# Calculated mean nearest-neighbour distance and formation energy for crystals that contain hafnium

The mean nearest-neighbour distance and formation energy of 13 crystals that contain hafnium follow. They were calculated with VASP, using r2SCAN. The calculations describe each crystal but not its preparation. Some of these crystals are purely theoretical.

```
crystal      structure  mean nearest-neighbour distance (Å)  formation energy (eV/atom)
HfTi5Si4          P4/m                                2.527                     -0.7896
Ba3HfSn2O9       P-3m1                                2.240                     -2.9335
Zr3Hf5C2N6          Pm                                2.261                     -1.8070
SrHfFe2O6          R32                                2.009                     -2.4387
HfSn3O8           C222                                2.052                     -2.3245
ZrHfTi6N8         P2/m                                2.147                     -1.9484
Hf2CN             C2/m                                2.271                     -1.6597
HfNb3N4           C2/c                                2.206                     -1.4988
HfNb3Si2Ge2         Pm                                2.548                     -0.5388
HfV3O8            C2/m                                1.930                     -2.9220
Hf4CN2            Cmme                                2.235                     -1.4724
Hf5TiN6           C2/m                                2.231                     -1.9833
HfTi3Nb2N6      P4/mmm                                2.124                     -1.6979
```

The formation energy is highest for HfNb3Si2Ge2, -0.5388 eV/atom, and lowest for Ba3HfSn2O9, -2.9335 eV/atom. The mean nearest-neighbour distance and the formation energy tend to rise together. A larger mean nearest-neighbour distance usually comes with a higher formation energy. Compare Ba3HfSn2O9 and HfTi3Nb2N6. The mean nearest-neighbour distance of Ba3HfSn2O9 is larger: 2.240 Å against 2.124 Å. But its formation energy is lower: -2.9335 eV/atom against -1.6979 eV/atom. Compare Ba3HfSn2O9 and Hf4CN2. Mean nearest-neighbour distance: 2.240 Å and 2.235 Å. Formation energy: -2.9335 eV/atom and -1.4724 eV/atom. Similar mean nearest-neighbour distance, different formation energy.